Crystals that contain tungsten: volume per atom, formation energy and density

Recorded below are the volume per atom, formation energy and density of 8 crystals that contain tungsten. Every value was calculated with r2SCAN+D3(BJ) using VASP 6.6.1.

```
crystal,volume per atom (Å³),formation energy (eV/atom),density (g/cm³)
W2Se3S (R3m),19.9,-0.7027,8.84
TaReW2S8 (P2/m),18.2,-0.7267,7.54
W2Te3Se (P2_1/m),24.9,-0.2267,9.20
WAs2 (I4/mmm),18.1,0.2561,10.18
Nb2ReWS8 (Pmm2),18.4,-1.0986,6.11
W2Te3Se (Pm),24.9,-0.2066,9.23
NbW3SeS7 (P3m1),18.6,-0.9922,7.06
WSeS (R3m),19.2,-0.7889,8.49
```

WAs2 shows the highest formation energy in the table (0.2561 eV/atom), Nb2ReWS8 the lowest (-1.0986 eV/atom). The formation energy and the density broadly go together: crystals whose formation energy is higher mostly have a higher density. The tendency fails for TaReW2S8 relative to WSeS: the formation energy is higher for TaReW2S8 (-0.7267 eV/atom, as against -0.7889 eV/atom), whereas the density is lower (7.54 g/cm³, as against 8.49 g/cm³). The 5 crystals that contain sulfur have a mean formation energy of -0.8618 eV/atom, the remainder one of -0.0591 eV/atom.